**Overview of Debye temperature, lattice parameter b, mean nearest-neighbour distance and lattice parameter c in crystals of space group P1 that contain selenium**

We ran r2SCAN calculations in the unnamed plane-wave code for 11 crystals of space group P1 that contain selenium, and the table shows the resulting Debye temperature, lattice parameter b, mean nearest-neighbour distance and lattice parameter c.

```
crystal	elastic Debye temperature (K)	b (Å)	mean nearest-neighbour distance (Å)	c (Å)
MgGa2Te3Se	202.0	6.1555	2.546	7.1622
In2Cu2TeSeS2	240.7	7.0713	2.405	8.1985
MgGa2TeSe3	227.9	5.9459	2.476	6.8227
In4Cu4Te3SeS4	235.8	7.1246	2.414	8.2774
Ga2CuAgTeSe3	233.2	5.9119	2.475	6.9942
Ag2H6SeSO10	212.0	5.6492	1.348	8.0697
GaAg2BTeSe3	206.9	6.0878	2.296	6.5916
PdPt3Te7Se	206.4	6.5991	2.691	6.6011
In4Cu4TeSe3S4	245.2	7.0033	2.392	8.1166
InAgTeSe	187.9	7.2564	2.786	7.1288
Na2H6SeSO10	344.9	5.5838	1.343	8.0500
```

Among the crystals in the table, Na2H6SeSO10 has the highest Debye temperature at 344.9 K, and InAgTeSe has the lowest at 187.9 K. The mean nearest-neighbour distance mostly runs against the Debye temperature: when the Debye temperature is higher, the mean nearest-neighbour distance is usually smaller. An example that goes the other way: the Debye temperature of In2Cu2TeSeS2 (240.7 K) is higher than that of Ag2H6SeSO10 (212.0 K), and still In2Cu2TeSeS2 has a larger mean nearest-neighbour distance, 2.405 Å compared with 1.348 Å. A further case is In4Cu4Te3SeS4 compared with GaAg2BTeSe3. Here In4Cu4Te3SeS4 has the higher Debye temperature, 235.8 K against 206.9 K, and still its mean nearest-neighbour distance (2.414 Å) is larger than that of GaAg2BTeSe3 (2.296 Å). The 5 crystals that contain sulfur have a mean Debye temperature of 255.7 K. The others average 210.7 K.

Keep in mind that these results say nothing about whether each crystal can be made. Some are known only from calculations.